### Calculated shear modulus and mean nearest-neighbour distance of crystals of four elements

Using UPET at the PET-OMat-S level, I obtained the shear modulus and mean nearest-neighbour distance for 12 crystals of four elements, as tabulated below. Unlike the other columns, the mean atomic mass requires no calculation and is derived from the formula alone.

```
crystal	shear modulus (GPa)	mean nearest-neighbour distance (Å)	mean atomic mass (u)
Mg3Mn2CdO6 (Cm)	33.42	2.04	32.6
ZrHf2CN2 (C2/m)	150.60	2.27	81.4
Hf6VSiC4 (P-6m2)	104.35	2.37	99.8
LaFe2Ir2As12 (C2/m)	89.06	2.43	90.2
Ta2NbMoP4 (Pm)	89.28	2.50	84.3
Al4CoNiPt2 (Amm2)	37.03	2.53	77.0
ZnBe2CdTe4 (Cm)	24.80	2.53	88.3
Hf3Ru3BiP2 (P-6)	63.02	2.59	123.3
Al3Ga3Sb4As2 (Pmm2)	31.37	2.60	77.2
FeNiPdRh (Pmmm)	83.28	2.62	81.0
TlAgTeS (P1)	12.73	2.63	118.0
CdPbSeS (Cm)	6.00	2.67	107.7
```

Across the table, the mean nearest-neighbour distance and the shear modulus broadly move in opposite directions. Compare Ta2NbMoP4 and Mg3Mn2CdO6. The mean nearest-neighbour distance of Ta2NbMoP4 is larger (2.50 Å against 2.04 Å), but its shear modulus is higher (89.28 GPa against 33.42 GPa), contrary to the tendency. In terms of shear modulus, ZrHf2CN2 (150.60 GPa) and CdPbSeS (6.00 GPa) mark the two ends of the set.